# Comparing crystals that contain mercury by volumes per atom

In this example, SIESTA 5.4.2 and AM05 were used to calculate the volumes per atom for 8 crystals that contain mercury, and the results are collected in the table below. The mean atomic mass in the table is not a calculated result. It follows directly from the chemical formula.

| crystal | mean atomic mass (u) | volume per atom (Å³) |
|---|---|---|
| Zn5Hg3S8 (P3m1) | 74.07 | 21.901 |
| Hg2O (Pn-3m) | 139.06 | 22.419 |
| K4HgAs2 (R-3m) | 72.40 | 37.829 |
| MgHgSe2 (R3m) | 95.71 | 28.209 |
| Cu2HgGeS4 (I-42m) | 66.07 | 19.951 |
| Mg3HgSe2S2 (Cmm2) | 61.95 | 25.358 |
| Ti2HgN2 (P4mm) | 64.87 | 15.648 |
| MnHgS2 (Cm) | 79.91 | 22.816 |

A quick scan shows that the volume per atom ranges from 15.648 Å³ for Ti2HgN2 up to 37.829 Å³ for K4HgAs2. Comparing volume per atom and mean atomic mass in this table, no clear relation between the two appears. Compare Hg2O and MnHgS2: their volume per atom is nearly the same (22.419 Å³ and 22.816 Å³), but their mean atomic mass differs clearly (139.06 u and 79.91 u).